## Calculated minimum direct gaps of crystals that contain caesium

The table lists the minimum direct gaps of 8 crystals that contain caesium, as calculated at the HSE06 level with VASP 6.6.1. Prior to these calculations, the structures were relaxed with PBEsol. Unlike the other quantities, the mean atomic mass follows from the composition alone and was not obtained from the calculations. Whether all of these crystals can be made is not shown by calculations of this kind, and some of them exist only on paper.

| crystal | mean atomic mass (u) | minimum direct gap (eV) |
|---|---|---|
| CsAsF6 (R-3) | 40.23 | 7.86 |
| Cs2NaScCl6 (Fm-3m) | 54.65 | 5.65 |
| Cs2ZrCl6 (Fm-3m) | 63.30 | 5.09 |
| Cs2LiAgCl4 (P4mm) | 65.30 | 4.97 |
| Cs2NaInCl6 (Fm-3m) | 61.63 | 4.65 |
| Cs2NaScBr6 (Fm-3m) | 81.32 | 4.62 |
| Cs2NaScI6 (Fm-3m) | 109.52 | 3.45 |
| Cs2HfI6 (Fm-3m) | 133.97 | 3.03 |

The largest minimum direct gap in the table is found for CsAsF6 (7.86 eV), and the smallest for Cs2HfI6 (3.03 eV). Where the mean atomic mass is higher, the minimum direct gap is mostly smaller. A departure from this tendency is seen for Cs2ZrCl6 and Cs2NaInCl6. Although the mean atomic mass of Cs2ZrCl6 (63.30 u) is higher than that of Cs2NaInCl6 (61.63 u), its minimum direct gap is larger, at 5.09 eV against 4.65 eV. In the series Cs2NaScCl6 5.65 eV, Cs2NaScBr6 4.62 eV, Cs2NaScI6 3.45 eV, where a single element is replaced by the next element down its group, the minimum direct gap falls at each step.